Here we look at 6 point defects in crystals that contain sulfur. The table shows their maximum shift of a host atom and maximum gap near the Fermi level. We calculated these values with AM05, using SIESTA.

| crystal | crystal structure | defect | max. shift of a host atom (Å) | max. gap near the Fermi level (eV) |
|---|---|---|---|---|
| CdPbSeS | R3m | S-on-Pb antisite, cell of 28 atoms | 0.4 | 0.63 |
| Bi3SbS6 | – | S vacancy (site 3 of 6), sheet, cell of 29 atoms | 0.2 | 0.98 |
| CdS | zinc blende | H interstitial, cell of 33 atoms | 0.3 | 1.25 |
| SnS2 | – | S-on-Sn antisite, sheet, cell of 36 atoms | 0.1 | 1.38 |
| Rb2S | antifluorite | Rb vacancy, cell of 23 atoms | 0.2 | 2.28 |
| Mg4CdS5 | R3m | Mg vacancy (site 2 of 4), cell of 29 atoms | 0.0 | 2.44 |

Now compare the maximum shift of a host atom with the maximum gap near the Fermi level. Crystals with a larger maximum shift of a host atom mostly have a smaller maximum gap near the Fermi level. This is a tendency, not a strict rule. Take the H interstitial in CdS and the S vacancy in Bi3SbS6 as a counterexample. Their maximum shift of a host atom values are 0.3 Å and 0.2 Å. Their maximum gap near the Fermi level values are 1.25 eV and 0.98 eV. So the H interstitial in CdS has the larger maximum shift of a host atom, but its maximum gap near the Fermi level is larger.